The following table gives maximum gap near the Fermi level, substitution energy, change in volume per atom and distance to the site's neighbours for 14 mercury-doped crystals. The values were obtained with PBEsol, as implemented in VASP.

| crystal | crystal structure | defect | max. gap near the Fermi level (eV) | substitution energy (eV) | change in volume (%) | mean distance to neighbours (Å) |
|---|---|---|---|---|---|---|
| MgAlInO4 | R3m | Hg-doped, cell of 28 atoms | 1.3 | 8.223 | 4.5 | 2.156 |
| NaF | rock salt | Hg-doped, cell of 32 atoms | 3.2 | 4.597 | 4.1 | 2.505 |
| BP | zinc blende | Hg-doped, cell of 54 atoms | 0.4 | 5.372 | 3.3 | 2.308 |
| GaAlN2 | Pmc2_1 | Hg-doped, cell of 32 atoms | 2.2 | 5.171 | 2.6 | 2.216 |
| GaAgSeS | P-4 | Hg-doped, cell of 32 atoms | 0.5 | 2.119 | 1.6 | 2.519 |
| NaLaO2 | R-3m | Hg-doped, cell of 28 atoms | 2.1 | 2.884 | 1.3 | 2.755 |
| Ag3AsSe4 | I-42m | Hg-doped, cell of 32 atoms | 0.5 | -0.125 | 1.2 | 2.662 |
| AlInCu2O4 | R-3m | Hg-doped, cell of 32 atoms | 0.4 | 3.990 | 0.8 | 2.264 |
| Al4GaSb5 | Imm2 | Hg-doped, cell of 30 atoms | 0.8 | 0.777 | 0.7 | 2.753 |
| NaI | I4/mmm | Hg-doped, −1.2% biaxial strain in the (001) plane, cell of 32 atoms | 1.9 | 2.872 | 0.2 | 3.215 |
| Al2CdSe4 | I4_1/amd | Hg-doped, cell of 28 atoms | 1.1 | 0.714 | 0.2 | 2.613 |
| CdTe | zinc blende | Hg-doped, cell of 32 atoms | 0.5 | 0.493 | 0.1 | 2.822 |
| Mg2Cd3Te5 | R3m | Hg-doped, cell of 30 atoms | 0.9 | 0.508 | 0.1 | 2.820 |
| NaAgH2O2 | P2_12_12 | Hg-doped, cell of 36 atoms | 0.4 | 0.497 | 0.0 | 2.429 |

In general, the substitution energy is higher where the change in volume per atom is larger. The tendency fails for Hg-doped Ag3AsSe4 and Hg-doped NaI. Although Hg-doped Ag3AsSe4 has the larger change in volume per atom, 1.2 % against 0.2 %, its substitution energy of -0.125 eV is lower than the 2.872 eV of Hg-doped NaI. Hg-doped GaAgSeS is also an exception: its change in volume per atom is larger than that of Hg-doped AlInCu2O4 (1.6 % against 0.8 %), yet its substitution energy is lower (2.119 eV against 3.990 eV).